Below are distance to the site's neighbours, density of states near the Fermi level and change in volume per atom of 12 point defects in crystals that contain iron. All values were calculated with LDA using VASP 6.6.1.

\begin{tabular}{lrrrrr}
\hline
crystal & crystal structure & defect & mean distance to neighbours (Å) & DOS within 0.4 eV of the Fermi level (states/eV per atom) & change in volume (\%) \\
\hline
BaYFeCuO5 & P4mm & 20\% N & 1.692 & 0.367 & -1.041 \\
Fe2SiO4 & spinel & Nb-doped, cell of 28 atoms & 1.869 & 0.365 & 3.379 \\
GeFe2O4 & spinel & Sb-doped, cell of 28 atoms & 2.028 & 0.535 & 3.310 \\
Ba2TaFeO6 & P4/mmm & 8.33\% H & 2.085 & 0.220 & -0.400 \\
Fe5SiB2 & I4/mcm & 5\% Mn & 2.157 & 1.077 & -0.014 \\
Fe2CoNiB4 & Pm & 25\% Al & 2.342 & 0.674 & 16.035 \\
Fe7Co & Im-3m & Ni-doped, cell of 32 atoms & 2.404 & 1.128 & -0.032 \\
Fe3Co & R-3m & 20\% Zn & 2.426 & 1.063 & 0.591 \\
Cr3Fe3Ir2 & P-6m2 & Ni-doped, cell of 24 atoms & 2.519 & 1.046 & 0.077 \\
Fe2CoNi & P4/mmm & 12.5\% Li & 2.553 & 1.181 & -0.105 \\
FePt3 & P4/mmm & Al-doped, cell of 32 atoms & 2.718 & 0.955 & 0.329 \\
TiFeCoRe & P4mm & 12.5\% Hf & 2.770 & 1.349 & 1.221 \\
\hline
\end{tabular}

A larger distance to the site's neighbours tends to go with a higher density of states near the Fermi level in this set. The trend breaks for Al-doped FePt3 and Ni-doped Fe7Co. Although the distance to the site's neighbours of Al-doped FePt3 is larger, at 2.718 Å against 2.404 Å, its density of states near the Fermi level of 0.955 states/eV per atom is lower than the 1.128 states/eV per atom of Ni-doped Fe7Co.